Below are 6 tin-doped crystals that contain nitrogen. We calculated their gap between filled and empty levels and maximum atomic spin moment with PBEsol, using VASP.

| crystal | crystal structure | defect | gap between filled and empty levels (eV) | max. spin moment of an atom (μB) |
|---|---|---|---|---|
| Al3GaB2N6 | Cm | Sn-doped, cell of 36 atoms | 0.00 | 0.2 |
| AlN | wurtzite | Sn-doped, cell of 36 atoms | 0.00 | 0.2 |
| Li2PNO2 | Cmc2_1 | Sn-doped, cell of 36 atoms | 0.00 | 0.2 |
| InBiC3N6 | R3c | Sn-doped, cell of 44 atoms | 0.08 | 0.3 |
| GaNO4 | I-4 | Sn-doped, cell of 24 atoms | 0.13 | 0.3 |
| BN | – | Sn-doped, sheet, cell of 32 atoms | 0.58 | 0.3 |

Compare the gap between filled and empty levels and maximum atomic spin moment columns. Mostly, where the gap between filled and empty levels is larger, the maximum atomic spin moment is larger too.